**Table of maximum shift of a host atom and defect formation energy for point defects in crystals that contain zinc**

I used UPET with PET-OMAD-S to calculate the maximum shift of a host atom and defect formation energy of 14 point defects in crystals that contain zinc, and the table lists the results.

| crystal | crystal structure | defect | max. shift of a host atom (Å) | defect formation energy (eV) |
|---|---|---|---|---|
| ZnCu7 | P2/m | Cu vacancy (site 4 of 5), cell of 31 atoms | 0.0 | 1.063 |
| HfZn2 | cubic Laves | Zn-on-Hf antisite, cell of 24 atoms | 0.1 | −0.104 |
| NaZnSb | P4/nmm | Zn-on-Na antisite, −1.5% biaxial strain in the (001) plane, cell of 24 atoms | 0.1 | 1.646 |
| MgZnCdTe3 | P3m1 | Zn-on-Mg antisite (site 2 of 2), cell of 48 atoms | 0.1 | 0.895 |
| Zn5Cd | P-6m2 | Zn vacancy (site 3 of 3), cell of 23 atoms | 0.1 | 0.378 |
| ZnCdSeS | Pmm2 | Zn-on-Cd antisite, +0.75% biaxial strain in the (100) plane, cell of 32 atoms | 0.2 | −0.216 |
| Zn3Hg2S5 | R3m | Hg-on-Zn antisite (site 3 of 3), cell of 30 atoms | 0.2 | 1.253 |
| ZnTe | wurtzite | Zn vacancy, cell of 35 atoms | 0.2 | 2.080 |
| Zn2Cd2SeS3 | P3m1 | S vacancy (site 2 of 3), cell of 31 atoms | 0.5 | 2.559 |
| Zn3CdO4 | P-4m2 | Zn interstitial, cell of 33 atoms | 0.5 | 2.258 |
| Zn6Se5S | P3m1 | Se vacancy (site 5 of 5), cell of 35 atoms | 0.7 | 3.435 |
| CaZn2Si2 | Imm2 | Si interstitial, cell of 26 atoms | 1.1 | 2.254 |
| ZnS | R3m | S interstitial, cell of 31 atoms | 1.3 | 3.916 |
| SrZn13 | Fm-3c | Sr interstitial, cell of 29 atoms | 1.6 | 6.784 |

As a tendency, the defect formation energy and the maximum shift of a host atom rise together: the crystals whose defect formation energy is higher are mostly those whose maximum shift of a host atom is larger. Compared with the Zn-on-Cd antisite in ZnCdSeS, the Cu vacancy in ZnCu7 has a higher defect formation energy, 1.063 eV against −0.216 eV. Its maximum shift of a host atom, however, is smaller: 0.0 Å for the Cu vacancy in ZnCu7 and 0.2 Å for the Zn-on-Cd antisite in ZnCdSeS. Another case I found runs against the trend as well. For the S vacancy in Zn2Cd2SeS3 the defect formation energy is 2.559 eV and for the Si interstitial in CaZn2Si2 it is 2.254 eV, so the S vacancy in Zn2Cd2SeS3 has the higher defect formation energy. Even so, the maximum shift of a host atom of the S vacancy in Zn2Cd2SeS3, 0.5 Å, is smaller than that of the Si interstitial in CaZn2Si2, 1.1 Å.

The energies listed are those of neutral defects, where atoms are exchanged with the pure elements.